The values in this table come from PBE calculations in GPAW 26.7.0 and cover the maximum gap near the Fermi level, maximum atomic spin moment, substitution energy and distance to the site's neighbours of 8 point defects in crystals that contain lithium.

| crystal | crystal structure | defect | max. gap near the Fermi level (eV) | max. spin moment of an atom (μB) | substitution energy (eV) | mean distance to neighbours (Å) |
|---|---|---|---|---|---|---|
| LiC | Immm | Al-doped, −1.5% biaxial strain in the (100) plane, cell of 32 atoms | 1.049 | 0.1 | 3.411 | 1.8358 |
| NaLiC2 | Imm2 | Be-doped, cell of 32 atoms | 2.404 | 0.1 | 2.197 | 1.6726 |
| LiP5 | Pna2_1 | Ge-doped, cell of 24 atoms | 0.216 | 0.1 | 1.025 | 2.4278 |
| Li4SiGeS6 | Cm | Mg-doped, cell of 36 atoms | 1.581 | 0.2 | 0.484 | 2.4923 |
| Li2S | Immm | Bi-doped, +3.6% biaxial strain in the (110) plane, cell of 24 atoms | 1.219 | 0.2 | 4.309 | 2.7341 |
| Li3SbTe4 | P-43m | As-doped, cell of 32 atoms | 0.386 | 0.2 | 1.673 | 2.7456 |
| CsLi3S2 | P-3m1 | As-doped, cell of 36 atoms | 1.715 | 0.3 | 3.110 | 2.4955 |
| LiBr | I4/mmm | Te-doped, +2% biaxial strain in the (001) plane, cell of 32 atoms | 3.560 | 0.3 | 3.246 | 2.9002 |

- Of all entries, Te-doped LiBr reaches the largest distance to the site's neighbours (2.9002 Å), while Be-doped NaLiC2 shows the smallest (1.6726 Å).
- Crystals with a larger distance to the site's neighbours mostly have a larger maximum atomic spin moment as well.
- As-doped Li3SbTe4 departs from this tendency: its distance to the site's neighbours is larger than that of As-doped CsLi3S2 (2.7456 Å against 2.4955 Å), yet its maximum atomic spin moment is smaller (0.2 μB against 0.3 μB).
- Mg-doped Li4SiGeS6 and As-doped CsLi3S2 have nearly the same distance to the site's neighbours (2.4923 Å and 2.4955 Å) but clearly different values of the maximum atomic spin moment (0.2 μB and 0.3 μB).